For 12 crystals that contain antimony, the table lists band gaps. These are calculated values, obtained with HSE06@PBE in GPAW. I should mention that the crystal structures were relaxed beforehand with r2SCAN+D3(BJ), not with the method used here. The mean atomic mass follows from the formula alone and needs no calculation of this kind.

| crystal | structure | mean atomic mass (u) | band gap (eV) |
|---|---|---|---|
| SbPO4 | P2_1/m | 36.1 | 5.46 |
| Ge3Sb2O9 | P6_3/m | 43.2 | 4.42 |
| SbSCl | Pnma | 63.1 | 2.25 |
| AuSbF4 | Cmmm | 65.8 | 1.71 |
| Sb2S3 | C2/m | 67.9 | 1.72 |
| GaSb3Te2SeS3 | Cm | 86.5 | 0.74 |
| Sb2TeS2 | I4_1md | 87.0 | 1.93 |
| Bi3SbS6 | Cm | 94.1 | 1.50 |
| Sb8Te5SeS6 | Pm | 94.2 | 0.82 |
| SbI3 | P6_3 | 125.6 | 2.25 |
| Bi2Sb2Te5Se | Pm | 137.8 | 0.63 |
| BiSbTe3 | P3m1 | 142.7 | 0.52 |

The band gap is largest for SbPO4, at 5.46 eV, and smallest for BiSbTe3, at 0.52 eV. There is a general tendency for the mean atomic mass to be lower where the band gap is larger. The trend breaks down for SbI3 and GaSb3Te2SeS3. Although SbI3 has the larger band gap of the two (2.25 eV and 0.74 eV), its mean atomic mass is higher than that of GaSb3Te2SeS3 (125.6 u and 86.5 u). Split the table into the 5 crystals that contain tellurium and the rest, and the mean band gap is 0.93 eV in the first group and 2.76 eV in the second.